Table of minimum direct gaps for crystals that contain selenium

This table gives minimum direct gaps for 18 crystals that contain selenium. The values are not measured. They were calculated with HSEsol, using VASP. The crystal structures were relaxed beforehand with a different method, r2SCAN+D3(BJ). Unlike the other columns, the mean atomic mass is fixed by the formula and needs no calculation.

```
crystal       structure  minimum direct gap (eV)  mean atomic mass (u)
Bi2Te2Se           R-3m                     0.58                 150.4
Bi5SbTe7Se2        P3m1                     0.33                 147.9
BiSbTe2Se        P2_1/m                     0.45                 133.0
W4Te3Se5             Cm                     1.49                 126.1
Sb4Te5Se           P2/m                     0.27                 120.4
GeSnBi4Se8           Cm                     0.22                 118.5
In2TeSe             R3m                     0.67                 109.1
Sb2TeSe2           C2/m                     0.26                 105.8
SbAs5Te7Se2        P3m1                     0.23                 103.2
W4Se5S3              Cm                     1.88                 102.2
Sc2Sb2Te3Se3         Pm                     0.73                  95.3
Ga2TeSe           P-6m2                     0.88                  86.5
MoSe2          P6_3/mmc                     1.84                  84.6
CuBiSeCl2          Cmcm                     1.65                  84.5
ZrSe2            P2_1/c                     1.38                  83.1
Sn3Se4S2           P3m1                     1.66                  81.8
GaSe               C2/m                     2.02                  74.3
Al2TeSe           P-6m2                     1.89                  65.1
```

The table shows a tendency for the mean atomic mass to decrease as the minimum direct gap increases. Some crystals do not fit this tendency. Bi2Te2Se and GeSnBi4Se8 do not follow this tendency. Bi2Te2Se has the larger minimum direct gap (0.58 eV against 0.22 eV), but its mean atomic mass is higher (150.4 u against 118.5 u). Among these crystals, the minimum direct gap ranges from 0.22 eV for GeSnBi4Se8 to 2.02 eV for GaSe.